A table of minimum optical phonon frequency, maximum zone-centre phonon frequency without LO shift and density for crystals of space group Cmmm that contain selenium

Here we have calculated the minimum optical phonon frequency, maximum zone-centre phonon frequency without LO shift and density for 8 crystals of space group Cmmm that contain selenium, using PBE as the method and CP2K 2026.2 as the program, and collected the results in a table.

| crystal | min. optical phonon at Γ (cm⁻¹) | max. phonon at Γ, no LO shift (cm⁻¹) | density (g/cm³) |
|---|---|---|---|
| Nb2Se5 | -48 | 233.30 | 4.581 |
| Ge4SeS3 | -126 | 219.82 | 4.634 |
| TiGeSe4 | -55 | 248.19 | 5.021 |
| GeSnSe4 | -88 | 195.77 | 5.205 |
| TaAsSe4 | -96 | 224.98 | 6.222 |
| Ta2Se5 | -39 | 238.44 | 6.253 |
| NbWSe4 | -25 | 265.48 | 7.195 |
| SnPb7Se4S4 | -96 | 204.69 | 7.366 |

For these crystals, the density varies without any clear link to the minimum optical phonon frequency. If we sort the table by density, SnPb7Se4S4 comes out on top with 7.366 g/cm³, and Nb2Se5 sits at the bottom with 4.581 g/cm³.

Here is a point that often confuses beginners. When a table of phonon frequencies shows a negative number, it is reporting an imaginary frequency, and an imaginary frequency means that the structure is not stable in the form shown.